Values of lattice parameter a, lattice parameter b and formation energy for crystals of space group Imm2 that contain nickel

The table lists the lattice parameter a, lattice parameter b and formation energy of 6 crystals of space group Imm2 that contain nickel, calculated with LDA in VASP.

| crystal | a (Å) | b (Å) | formation energy (eV/atom) |
|---|---|---|---|
| FeCoNi | 2.3954 | 3.48 | 0.03 |
| CsLuNiO3 | 3.6034 | 3.82 | -1.96 |
| CoNiRuSi6 | 3.7717 | 5.50 | -0.50 |
| CoNiIrSi6 | 3.8091 | 5.51 | -0.56 |
| CoNiOsSi6 | 3.7932 | 5.52 | -0.44 |
| CoNiPtSi6 | 3.8271 | 5.55 | -0.54 |

In the table, the largest lattice parameter a belongs to CoNiPtSi6 (3.8271 Å) and the smallest lattice parameter a to FeCoNi (2.3954 Å). A larger lattice parameter b mostly goes with a larger lattice parameter a. The tendency does not hold for CoNiOsSi6 and CoNiIrSi6: the lattice parameter b of CoNiOsSi6 is larger (5.52 Å against 5.51 Å), but its lattice parameter a, 3.7932 Å, is smaller than that of CoNiIrSi6, 3.8091 Å.